Calculations with revPBE in SIESTA give the density of states near the Fermi level, maximum zone-centre phonon frequency without LO shift, Fermi velocity and volume per atom of the 9 crystals of space group P-3m1 collected in the table.

| crystal | DOS within 0.2 eV of the Fermi level (states/eV per atom) | max. phonon at Γ, no LO shift (cm⁻¹) | mean Fermi velocity (×10⁵ m/s) | volume per atom (Å³) |
|---|---|---|---|---|
| AlMoN2 | 0.30 | 693.48 | 6.3 | 9.46 |
| CrMoN2 | 0.69 | 618.98 | 4.3 | 9.26 |
| VMoN2 | 0.50 | 604.67 | 4.7 | 9.53 |
| TiMoN2 | 0.31 | 581.45 | 3.6 | 10.04 |
| RuMoN2 | 0.90 | 513.27 | 3.5 | 10.14 |
| Al2Ni | 0.43 | 357.55 | 5.6 | 13.99 |
| Al2Cu | 0.25 | 345.40 | 10.4 | 14.93 |
| Al2Ru | 0.63 | 342.96 | 4.9 | 15.18 |
| CoCu2 | 0.77 | 221.74 | 4.1 | 11.91 |

Of all the crystals listed, Al2Ru has the largest volume per atom (15.18 Å³) and CrMoN2 the smallest (9.26 Å³). There is a tendency for volume per atom and maximum zone-centre phonon frequency without LO shift to run in opposite directions: a larger volume per atom generally comes with a lower maximum zone-centre phonon frequency without LO shift. The tendency has exceptions. One is Al2Cu, which has a larger volume per atom than CoCu2 (14.93 Å³ against 11.91 Å³) but a maximum zone-centre phonon frequency without LO shift of 345.40 cm⁻¹, higher than the 221.74 cm⁻¹ of CoCu2.

It should be remembered that revPBE generally gives slightly larger volumes than measurement, and hence slightly lower densities.